Results for films with (111) faces: minimum direct gap and electron affinity

This table collects minimum direct gap and electron affinity for 13 films with (111) faces, all obtained from r2SCAN calculations in VASP 6.6.1. The crystal structures were relaxed beforehand with a different method, PBE.

| crystal | crystal structure | film | minimum direct gap (eV) | electron affinity (eV) |
|---|---|---|---|---|
| CaF2(111) | – | 13 Å, F at the surface | 7.695 | 1.003 |
| SrF2(111) | – | 10 Å, F at the surface | 7.185 | 0.989 |
| BaF2(111) | fluorite | 18.0 Å | 6.873 | 0.747 |
| Ca2ClF3(111) | – | 13 Å, Cl at the surface | 6.008 | 2.968 |
| Sr3H2F4(111) | – | 10 Å, H at the surface | 5.209 | 0.949 |
| Ca2BrF3(111) | – | 13 Å, Br at the surface | 4.715 | 3.194 |
| Sr3H4Cl2(111) | – | 10 Å, Cl at the surface | 3.747 | 4.299 |
| Rb2TeCl6(111) | Fm-3m | 12.2 Å | 3.065 | 3.457 |
| Si(111) | diamond | 12.6 Å, H-capped | 1.997 | 3.710 |
| Si3Br(111) | – | 10 Å, H-capped, Br at the surface | 1.786 | 4.483 |
| Si3F(111) | – | 10 Å, H-capped, F at the surface | 1.609 | 5.816 |
| Cs2SnI6(111) | Fm-3m | 20.9 Å | 0.623 | 5.355 |
| Mg2Pb(111) | antifluorite | 15.9 Å | 0.301 | 3.038 |

The minimum direct gap is largest for CaF2(111), at 7.695 eV, and smallest for Mg2Pb(111), at 0.301 eV. Sorting by electron affinity shows a tendency: a larger electron affinity is usually paired with a smaller minimum direct gap. Compare Sr3H4Cl2(111) and Mg2Pb(111). The electron affinity is 4.299 eV for Sr3H4Cl2(111) and 3.038 eV for Mg2Pb(111), and the minimum direct gap is 3.747 eV for Sr3H4Cl2(111) and 0.301 eV for Mg2Pb(111). The crystal with the larger electron affinity thus has the larger minimum direct gap, against the tendency. Another deviation occurs between CaF2(111) and BaF2(111). The electron affinity is larger for CaF2(111) (1.003 eV) than for BaF2(111) (0.747 eV), whereas the minimum direct gap is larger for CaF2(111) (7.695 eV) than for BaF2(111) (6.873 eV). The 7 crystals that contain fluorine have a mean minimum direct gap of 5.613 eV. The others average 1.920 eV.